### Comparing lattice thermal conductivity at 300 K and band gap across crystals of three elements

Here we look at 6 crystals of three elements. Their lattice thermal conductivity at 300 K and band gap were calculated with PBEsol, using the unnamed plane-wave code, and are given in the table. We did not need any calculation for the mean atomic mass, because it comes straight from the formula. We should keep in mind that PBEsol usually underestimates band gaps compared with measurements.

```
crystal	structure	lattice thermal conductivity at 300 K (W/(m K))	mean atomic mass (u)	band gap (eV)
GaIn2N3	I-4m2	72.11	56.9	0.00
Ga3In5Sb8	I-4m2	9.12	109.8	0.00
GaIn3Sb4	Pmm2	9.18	112.7	0.00
Zn8SO7	P3m1	18.61	41.7	0.65
VZn2N3	Cmc2_1	24.22	37.3	1.18
ZrGeO4	I4_1/a	11.34	38.0	3.91
```

On average, the band gap is 0.00 eV for the 3 crystals that contain indium and 1.91 eV for the rest. Crystals with a larger band gap mostly have a lower mean atomic mass. ZrGeO4 and VZn2N3 depart from this pattern. The band gap is larger for ZrGeO4 (3.91 eV) than for VZn2N3 (1.18 eV), yet the mean atomic mass of ZrGeO4, at 38.0 u, is higher than the 37.3 u found for VZn2N3.